Crystals that contain aluminium and their minimum direct gaps

Below are minimum direct gaps of 13 crystals that contain aluminium, calculated with PBE using Elk 10.4.9. The crystal structures were relaxed beforehand with PBEsol. The mean atomic mass follows directly from each formula and is not a result of the calculations.

| crystal | mean atomic mass (u) | minimum direct gap (eV) |
|---|---|---|
| AlF3 (ReO3 type) | 20.99 | 8.51 |
| Sc2AlN3 (Immm) | 26.49 | 1.60 |
| GaAlN2 (P4/mmm) | 31.18 | 2.28 |
| Al2AsP (P3m1) | 39.96 | 1.94 |
| Al2Ga3InP6 (P3m1) | 46.98 | 1.31 |
| Al4SbAs3 (P3m1) | 56.81 | 0.60 |
| Ba2TaAlO6 (Fm-3m) | 57.86 | 3.75 |
| AlGa2SbP2 (Imm2) | 58.36 | 0.77 |
| AlB2Sb2As (P3m1) | 61.17 | 1.25 |
| Al2CuAgSe4 (I-4) | 67.66 | 0.99 |
| AlGa2SbAs2 (Imm2) | 73.01 | 0.47 |
| AlGaSbAs (Pmm2) | 73.35 | 0.33 |
| InAlSb2 (R3m) | 96.33 | 0.46 |

- As a rule, the entries with a higher mean atomic mass are those with a smaller minimum direct gap.
- The trend does not hold for Ba2TaAlO6 and Sc2AlN3. Although the mean atomic mass of Ba2TaAlO6 is higher (57.86 u versus 26.49 u), its minimum direct gap is larger (3.75 eV versus 1.60 eV).
- Averaged over the 6 crystals that contain antimony, the minimum direct gap is 0.65 eV. The remaining crystals average 2.91 eV.